### Calculated effective hole mass and band gap of sheets that contain zirconium

The following table gives effective hole mass and band gap for each of 11 sheets that contain zirconium, as calculated at the PBE+D3(BJ) level in VASP 6.6.1.

```
crystal               form  hole mass (mₑ)  band gap (eV)
ZrHf3N4Cl4        2 layers           2.352          2.138
ZrNCl             3 layers           1.202          1.802
ZrHf2TiBr4N4      2 layers           0.367          1.109
ZrSn2S6           2 layers           0.349          0.898
ZrS2              3 layers           0.273          0.964
Zr2Se3S3          2 layers           0.242          0.298
ZrHf2TiS8     single layer           0.227          0.625
ZrHf2Se2S4    single layer           0.219          0.801
ZrHf2Ti2S10       2 layers           0.217          0.515
Zr2Hf2Se3S5       2 layers           0.200          0.556
ZrHf3Se7S         2 layers           0.187          0.399
```

The effective hole mass ranges from 0.187 mₑ for ZrHf3Se7S to 2.352 mₑ for ZrHf3N4Cl4. The effective hole mass and the band gap tend to rise together: a larger effective hole mass usually comes with a larger band gap.

Not every pair follows the rule. For Zr2Se3S3 the effective hole mass is 0.242 mₑ and for Zr2Hf2Se3S5 it is 0.200 mₑ, yet the band gap of Zr2Se3S3 (0.298 eV) is smaller than that of Zr2Hf2Se3S5 (0.556 eV). Crystals that contain sulfur, of which there are 8, show a mean effective hole mass of 0.239 mₑ, while the other crystals average 1.307 mₑ.